Results for single layers that contain selenium: mean nearest-neighbour distance and band gap

For 11 single layers that contain selenium, the table reports the mean nearest-neighbour distance and band gap as calculated with rev-vdW-DF2 in Quantum ESPRESSO 7.5.

| crystal | mean nearest-neighbour distance (Å) | band gap (eV) |
|---|---|---|
| InSe | 2.67 | 1.64 |
| Mo4Se5S3 | 2.46 | 1.58 |
| CdPSe3 | 2.34 | 1.29 |
| HfSeS | 2.59 | 0.83 |
| Pb4Te2SeS | 2.93 | 0.46 |
| HgGeSe2 | 2.62 | 0.16 |
| Mo3Te2Se4 | 2.60 | 0.00 |
| TiPbSe3 | 2.66 | 0.00 |
| NbBSe | 2.30 | 0.00 |
| Pt3Te2Se4 | 2.59 | 0.00 |
| HfTeSe | 2.74 | 0.00 |

Averaged over the 4 crystals that contain tellurium, the band gap is 0.12 eV. The remaining crystals average 0.79 eV. No clear pattern connects the band gaps in this table with the mean nearest-neighbour distances.